# Work function and density of states near the Fermi level for films that contain platinum

This data set lists the work function and density of states near the Fermi level of 10 films that contain platinum. All values were calculated with PBEsol in CP2K 2026.2. Geometry relaxation was done separately with PBE, and the resulting structures were used as they stood.

| crystal | crystal structure | film | work function (eV) | DOS within 0.2 eV of the Fermi level (states/eV per atom) |
|---|---|---|---|---|
| Al3Pt2(0001) | P-3m1 | 5.2 Å | 4.5 | 0.3 |
| Ca2ZnPt(010) | Amm2 | 4.2 Å | 2.7 | 0.4 |
| NiPtSiGe(100) | P2_1 | 9.7 Å | 4.7 | 0.5 |
| NiPtSi2(100) | Pmn2_1 | 5.2 Å | 4.7 | 0.5 |
| Pt3Te2Se4(100) | C2/m | 10.1 Å | 5.3 | 0.5 |
| CoPtSiGe(100) | P2_1 | 14.4 Å | 4.7 | 0.6 |
| Pt2W5Si5Ge3(100) | – | 8 Å, Pt at the surface | 4.9 | 0.7 |
| Pt3W(100) | I4/mmm | 3.9 Å | 5.6 | 0.9 |
| MnPt3(111) | Cu3Au type | 6.8 Å | 5.3 | 1.1 |
| Cu2Pt3(111) | – | 12 Å, Cu at the surface | 4.8 | 1.1 |

As a rule, though not without exception, a larger work function is accompanied by a higher density of states near the Fermi level in this set. The trend does not hold for Pt3Te2Se4(100) and Cu2Pt3(111). Although Pt3Te2Se4(100) has the larger work function of the two (5.3 eV versus 4.8 eV), its density of states near the Fermi level of 0.5 states/eV per atom is lower than that of Cu2Pt3(111) (1.1 states/eV per atom).